Here are 15 crystals that contain germanium, and for each one we've got the maximum zone-centre phonon frequency without LO shift and elastic constant C11, computed with PBEsol using GPAW 26.7.0.

```
crystal	structure	max. phonon at Γ, no LO shift (cm⁻¹)	C11 (GPa)
CsGeCl3	cubic perovskite	114	68.0
Ge4TeSe3	R3m	143	109.6
Ba3Ge2	P4_32_12	191	51.8
Ge2SeS	R-3m	200	135.8
Ge3Pb	P-4m2	241	89.7
TaGe	zinc blende	243	103.5
CdGeAs2	I-42d	261	90.2
Ti2Pt2SiGe	R3m	326	278.9
Si2Ge3Sn	I-4m2	386	139.6
Li3Ge	Fm-3m	396	47.4
Ru2SiGe	P4/mmm	405	482.1
Ti3Nb3SiGe2	P-62m	490	290.0
HfGeO3	cubic perovskite	658	381.1
Ge2PbC3	P3m1	756	302.3
Ge3C5	P-43m	835	405.8
```

Of all the crystals listed, Ru2SiGe comes out with the highest elastic constant C11, 482.1 GPa, while Li3Ge has the lowest, 47.4 GPa. Roughly speaking, crystals with a higher maximum zone-centre phonon frequency without LO shift tend to have a higher elastic constant C11 too. Li3Ge and Ge4TeSe3 don't follow the trend. The maximum zone-centre phonon frequency without LO shift of Li3Ge is 396 cm⁻¹, that of Ge4TeSe3 143 cm⁻¹, yet Li3Ge has the lower elastic constant C11: 47.4 GPa against 109.6 GPa. If you split off the 4 crystals that contain silicon, their average elastic constant C11 is 297.6 GPa, compared with 162.3 GPa for the others.